Point defects in crystals that contain sulfur: calculated distance to the site's neighbours, change in volume per atom and maximum gap near the Fermi level

The table below lists the calculated distance to the site's neighbours, change in volume per atom and maximum gap near the Fermi level of 19 point defects in crystals that contain sulfur. All values were obtained with rev-vdW-DF2 in VASP.

```
crystal	crystal structure	defect	mean distance to neighbours (Å)	change in volume (%)	max. gap near the Fermi level (eV)
Sn2SeS3	Cm	16.7% Cl	2.8023	2.48	0.5
W4Te5S3	Cm	20% Sb	2.8003	-0.33	0.4
PtSn2S6	C2/m	Br-doped, cell of 27 atoms	2.7984	1.54	0.8
AlPS4	I222	6.25% I	2.7941	5.04	1.0
GeSnS2	Pmn2_1	12.5% Bi	2.7193	-0.62	0.4
MnPS3	C2/m	Ge-doped, cell of 30 atoms	2.7083	2.03	0.8
Ge2SeS	Pmn2_1	12.5% Li	2.6815	-4.71	0.3
WSeS	P-6m2	Bi-doped, cell of 24 atoms	2.6596	5.22	0.5
W2TeSeS2	P3m1	Mo-doped, cell of 24 atoms	2.5697	-0.06	0.5
WMo3Se3S5	Pm	As-doped, cell of 24 atoms	2.5512	-0.26	0.6
Mo2SeS3	P2_1/m	Cl-doped, cell of 24 atoms	2.5255	-0.92	0.5
W4Se5S3	Pm	12.5% Ta	2.5117	0.46	0.7
GeSb2S4	R3m	Ti-doped, cell of 28 atoms	2.5020	-1.73	0.3
W2SeS3	P3m1	12.5% Ta	2.5002	0.51	0.5
W2TeS3	P3m1	P-doped, cell of 24 atoms	2.4475	-0.75	0.3
WS2	P6_3/mmc	12.5% Al	2.4082	0.86	0.6
Ga4Se3S	P3m1	6.25% Si	2.4044	-0.48	0.6
Ge2TeS	R3m	25% N	1.9561	-1.70	0.3
CrWSe2S2	P3m1	N-doped, cell of 24 atoms	1.8765	-1.30	0.2
```

The values of the change in volume per atom span from −4.71 %, found for Ge2SeS with 12.5% Li, to 5.22 %, found for Bi-doped WSeS. The maximum gap near the Fermi level and the change in volume per atom largely move together, so a larger maximum gap near the Fermi level mostly comes with a larger change in volume per atom.

An exception is W4Se5S3 with 12.5% Ta: its maximum gap near the Fermi level is larger than that of Bi-doped WSeS (0.7 eV against 0.5 eV), yet its change in volume per atom is smaller (0.46 % against 5.22 %). For the 4 crystals that contain germanium, the mean change in volume per atom comes to −2.19 %, against 0.94 % for all others.